### Formation energy, mean nearest-neighbour distance and band gap of crystals of space group Cmcm that contain selenium

The table lists formation energy, mean nearest-neighbour distance and band gap for 9 crystals of space group Cmcm that contain selenium, calculated with PBE+D3(BJ) in VASP.

| crystal | formation energy (eV/atom) | mean nearest-neighbour distance (Å) | band gap (eV) |
|---|---|---|---|
| LiHf2CuSe5 | -1.13 | 2.564 | 0.330 |
| W3MoSe8 | -0.59 | 2.533 | 0.832 |
| Ta2NiSe5 | -0.71 | 2.466 | 0.000 |
| CuSe | -0.07 | 2.352 | 0.000 |
| NbAuSe2O7 | -1.18 | 1.837 | 0.591 |
| NbAgSe2O7 | -1.32 | 1.836 | 1.544 |
| NaNbSe2O7 | -1.63 | 1.831 | 2.550 |
| NbCuSe2O7 | -1.27 | 1.819 | 0.267 |
| LiNbSe2O7 | -1.61 | 1.815 | 2.474 |

Down the group, band gap does not change in one direction: NbCuSe2O7 0.267 eV, NbAgSe2O7 1.544 eV, NbAuSe2O7 0.591 eV. Band gap and formation energy tend to move in opposite directions: where band gap is larger, formation energy is usually lower.

W3MoSe8 and NbCuSe2O7 break the pattern. Band gap: 0.832 eV for W3MoSe8, 0.267 eV for NbCuSe2O7. Formation energy: -0.59 eV/atom for W3MoSe8, -1.27 eV/atom for NbCuSe2O7, so the formation energy of W3MoSe8 is higher. For the 5 crystals that contain niobium, the mean band gap comes to 1.485 eV. The other crystals give 0.290 eV.

Not all of these crystals are known to be makeable. Some are purely hypothetical, and these calculations cannot tell which can be made.